This entry collects Young's modulus, mean nearest-neighbour distance and elastic constant C12 for 14 crystals that contain antimony. The values come from MACE-MPA-0 calculations carried out in MACE. Mean atomic masses are taken from the chemical formula rather than from the calculations.

```
crystal        structure  Young's modulus (GPa)  mean nearest-neighbour distance (Å)  mean atomic mass (u)  C12 (GPa)
AlIn2Sb3           I-4m2                   50.1                                2.777                103.65      19.12
AlIn2TlSb4         P-4m2                   44.0                                2.808                118.51      19.88
ScSb           rock salt                  100.6                                2.946                 83.36      23.43
Mn2Cu2SbAs          P4mm                   39.1                                2.625                 72.27      25.82
AlSb                Pa-3                   59.2                                2.680                 74.37      34.13
In5Au2Sb7            R3m                   24.2                                2.804                130.03      35.03
AlGa2SbAs2          P3m1                   69.5                                2.518                 73.01      35.98
MnSnSbN             P3m1                   23.1                                2.205                 77.35      41.88
InNiSb      half-Heusler                   74.3                                2.730                 98.42      44.06
InB5Sb4P2           P3m1                  111.9                                2.184                 59.82      79.95
Ba2GaSbO6         P4/mmm                  191.0                                2.169                 56.21      85.65
InCu9SnSb           P4mm                   87.3                                2.728                 77.27      87.86
Cd2Sb2O7           Fd-3m                  203.3                                2.068                 52.76      95.35
Co6PbSb           P4/mmm                  149.1                                2.614                 85.32     136.62
```

As a rule, though not always, a larger mean nearest-neighbour distance comes with a lower elastic constant C12. Compare InCu9SnSb and AlGa2SbAs2: the mean nearest-neighbour distance is larger for InCu9SnSb (2.728 Å as opposed to 2.518 Å), yet the elastic constant C12 of InCu9SnSb is higher, at 87.86 GPa against 35.98 GPa. Mn2Cu2SbAs and Co6PbSb are well matched in mean nearest-neighbour distance (2.625 Å, 2.614 Å) yet far apart in elastic constant C12 (25.82 GPa, 136.62 GPa).